**Summary: density and volume per atom of crystals with the rutile structure**

I calculated the density and volume per atom of 11 crystals with the rutile structure with PBE, using VASP, and the values are collected below.

```
crystal,density (g/cm³),volume per atom (Å³)
RuPb2,10.65,26.80
IrF2,9.38,13.59
Ru2Br,8.46,18.45
Ag2Pd,7.41,24.07
FeNi2,6.30,15.21
PbS2,5.44,27.62
As2O,5.14,17.87
SbI2,4.85,42.87
GaP2,3.57,20.41
CsH2,2.40,31.06
BeH2,1.08,5.64
```

The largest volume per atom I found is that of SbI2 (42.87 Å³). The smallest volume per atom is that of BeH2 (5.64 Å³). The density and the volume per atom do not appear to be related in any clear way here. The density follows from two numbers: the mean atomic mass and the volume per atom. Dividing the first (in u) by the second (in Å³) and multiplying by 1.6605 yields g/cm³.